Crystals that contain iron: density, maximum atomic spin moment and mean nearest-neighbour distance

The table below gives the density, maximum atomic spin moment and mean nearest-neighbour distance of 16 crystals that contain iron. All values were obtained from PBE calculations carried out in the unnamed code.

| crystal | structure | density (g/cm³) | max. spin moment of an atom (μB) | mean nearest-neighbour distance (Å) |
|---|---|---|---|---|
| GaTlFe2Co4 | R-3m | 10.1 | 2.794 | 2.4425 |
| Fe3CoNi2 | Pmmm | 8.4 | 2.651 | 2.5162 |
| FeSi | rock salt | 5.3 | 1.412 | 2.3572 |
| FeAgO2 | Cmcm | 6.4 | 3.579 | 2.0424 |
| Sc2Fe3Ru3C2 | P-4m2 | 7.8 | 0.900 | 2.1255 |
| Sc2Fe2N3Cl3 | P-6m2 | 3.6 | 3.244 | 2.1785 |
| FeNi3 | R-3m | 8.7 | 2.567 | 2.5013 |
| HfFe5Ge2Sn2 | Cm | 8.6 | 2.452 | 2.5547 |
| Al2Fe2Co | C2/m | 6.0 | 2.240 | 2.4624 |
| FeNi6Os | C2/m | 10.9 | 2.916 | 2.5115 |
| FeCuIr4Se8 | F-43m | 8.8 | 2.996 | 2.4655 |
| FeCo3Ni2P4 | Pm | 6.7 | 0.634 | 2.1802 |
| MnFe4Ni11 | Cm | 8.5 | 3.050 | 2.4881 |
| FeCo3B2 | Fmm2 | 8.0 | 2.113 | 2.1286 |
| MnFeNi | Fmm2 | 8.5 | 2.027 | 2.4688 |
| Mn3Fe3O8 | R-3m | 4.9 | 3.687 | 1.9840 |

The largest mean nearest-neighbour distance in the table is that of HfFe5Ge2Sn2 (2.5547 Å), and the smallest is that of Mn3Fe3O8 (1.9840 Å). Crystals with a larger mean nearest-neighbour distance generally have a higher density as well.

Fe3CoNi2 and GaTlFe2Co4 depart from this pattern: with 2.5162 Å against 2.4425 Å, Fe3CoNi2 has the larger mean nearest-neighbour distance, yet its density of 8.4 g/cm³ is lower than the 10.1 g/cm³ found for GaTlFe2Co4. FeSi also departs from the trend when compared with Sc2Fe3Ru3C2, as it combines a larger mean nearest-neighbour distance (2.3572 Å versus 2.1255 Å) with a lower density (5.3 g/cm³ versus 7.8 g/cm³). The mean nearest-neighbour distance of Sc2Fe2N3Cl3 (2.1785 Å) is close to that of FeCo3Ni2P4 (2.1802 Å), whereas their densities differ appreciably (3.6 g/cm³ and 6.7 g/cm³).